**Maximum atomic spin moment and mean nearest-neighbour distance of crystals that contain tantalum**

This table contains calculated values of maximum atomic spin moment and mean nearest-neighbour distance for 13 crystals that contain tantalum. All calculations were done in VASP 6.6.1 using PBEsol.

| crystal | max. spin moment of an atom (μB) | mean nearest-neighbour distance (Å) |
|---|---|---|
| TaFePb2O6 (Pmm2) | 3.283 | 2.0673 |
| Ta4VN5 (I4/m) | 1.360 | 2.1225 |
| TaNbCoO6 (Cm) | 2.589 | 1.8726 |
| ScTaFeRu (P4mm) | 0.149 | 2.6499 |
| Ta5Co11 (P4mm) | 0.829 | 2.5368 |
| TaCoCu (Cmcm) | 0.713 | 2.4859 |
| ErTaO4 (I-4m2) | 2.859 | 2.0091 |
| TaVS4 (Cmmm) | 0.483 | 2.3400 |
| ScTa2VO8 (Imm2) | 1.719 | 1.9745 |
| TaRu2W (Heusler) | 0.103 | 2.6973 |
| TiTa2AlCo8 (P3m1) | 0.501 | 2.4285 |
| Pr2Ta2O9 (C2/m) | 1.145 | 2.0341 |
| Ta2CuO6 (Cmmm) | 0.622 | 1.9527 |

There is a tendency for the maximum atomic spin moment to be smaller in crystals whose mean nearest-neighbour distance is larger. This does not hold for TaFePb2O6 and Ta2CuO6: TaFePb2O6 has the larger mean nearest-neighbour distance of the two, 2.0673 Å compared with 1.9527 Å, while its maximum atomic spin moment of 3.283 μB is larger than the 0.622 μB of Ta2CuO6. For ErTaO4 and Pr2Ta2O9, the mean nearest-neighbour distance is nearly the same (2.0091 Å, 2.0341 Å), whereas the maximum atomic spin moment is 2.859 μB for ErTaO4 and 1.145 μB for Pr2Ta2O9. The calculations say nothing about whether all of these crystals can be made, and some of them exist only on paper.